Calculated elastic constant C33, elastic constant C11 and Poisson's ratio of crystals of three elements

Each row of the table is one of 7 crystals of three elements. The columns give the elastic constant C33, elastic constant C11 and Poisson's ratio. These are results of SevenNet-l3i5 calculations in SevenNet 0.13.0.

| crystal | structure | C33 (GPa) | C11 (GPa) | Poisson's ratio |
|---|---|---|---|---|
| ZnCoTe2 | P-3m1 | 80.11 | 111.1 | 0.338 |
| Ni3CuSn2 | P6/mmm | 231.29 | 154.4 | 0.365 |
| NbTeF2 | P4/mmm | 252.99 | 215.2 | 0.320 |
| TiAl6Co6 | P6/mmm | 330.76 | 264.6 | 0.312 |
| TaVO4 | I-4m2 | 144.68 | 307.7 | 0.357 |
| ZrMoN2 | P-6 | 434.90 | 317.5 | 0.398 |
| TiCrC2 | R-3m | 385.26 | 407.5 | 0.287 |

For these crystals, knowing the Poisson's ratio does not help to guess the elastic constant C11. ZrMoN2 has the highest Poisson's ratio, with 0.398. TiCrC2 has the lowest, with 0.287.